## Computed mean nearest-neighbour distance and density of crystals that contain tin

The table lists 9 crystals that contain tin with their mean nearest-neighbour distance and density. We calculated these values with MACE-MPA-0+D3(BJ), using MACE. The mean atomic mass follows from the composition. It is not an output of the calculations.

```
crystal     structure  mean nearest-neighbour distance (Å)  density (g/cm³)  mean atomic mass (u)
SiSnC2          P-4m2                               1.9813              5.5                  42.7
ZrSnO4           Pmmm                               2.0960              5.9                  45.7
SrSnO3         P4/mbm                               2.1720              6.3                  50.9
Cu2ZnSnS4         I-4                               2.3081              4.7                  54.9
HfSnO4       I4_1/amd                               1.9778              7.6                  60.2
CdSn3O4          P4mm                               2.2259              6.2                  66.6
SiSn               Cm                               2.5002              4.6                  73.4
SnSeS              P1                               2.6160              5.3                  76.6
ZrHf2SnSe8      I-42m                               2.6268              7.0                  99.9
```

We observe a positive trend between the mean atomic mass and the mean nearest-neighbour distance. Exceptions may occur. HfSnO4 and ZrSnO4 form an exception. HfSnO4 leads in mean atomic mass, with 60.2 u against 45.7 u. Its mean nearest-neighbour distance is smaller nonetheless, with 1.9778 Å against 2.0960 Å. At 2.6268 Å, ZrHf2SnSe8 shows the largest mean nearest-neighbour distance of the set. HfSnO4 shows the smallest, with 1.9778 Å.